The following 13 crystals of space group R3 are listed with their band gap, formation energy, volume per atom and density, as calculated with HSE06 in the program VASP.

```
crystal      band gap (eV)  formation energy (eV/atom)  volume per atom (Å³)  density (g/cm³)
NaFeAs2O6             2.86                      -1.424                12.590            4.282
NaFeSb2O6             2.95                      -1.508                14.248            4.875
Sc3Al3WO12            5.02                      -3.108                10.434            4.956
ScAlGa2O6             5.58                      -2.686                 9.882            5.165
GaIn6As7              0.50                      -0.380                27.559            5.522
BaSrScNbO6            4.45                      -3.289                13.508            5.640
Sc3Ga3WO12            4.91                      -2.670                10.874            5.786
AlGa3O6               5.26                      -2.266                 9.359            5.893
BaSrScSbO6            5.58                      -2.813                13.477            6.009
Sc3In3WO12            4.48                      -2.590                11.859            6.302
NaFeBi2O6             1.50                      -1.273                13.459            7.314
LiTa2AgO6             3.87                      -2.451                11.580            8.213
Rh3IrSb4Se4           1.28                      -0.762                19.653            9.181
```

Crystals with a higher formation energy tend to have a smaller band gap. The trend does not hold everywhere. Compared with BaSrScNbO6, AlGa3O6 has a higher formation energy (-2.266 eV/atom against -3.289 eV/atom), but its band gap is larger (5.26 eV against 4.45 eV).

ScAlGa2O6 and Sc3Al3WO12 also go against the trend. ScAlGa2O6 has the higher formation energy of the two, -2.686 eV/atom against -3.108 eV/atom, and still its band gap is larger, with 5.58 eV for ScAlGa2O6 and 5.02 eV for Sc3Al3WO12. Grouping the table shows a mean band gap of 5.00 eV among the 6 crystals that contain scandium and of 2.60 eV among the remainder.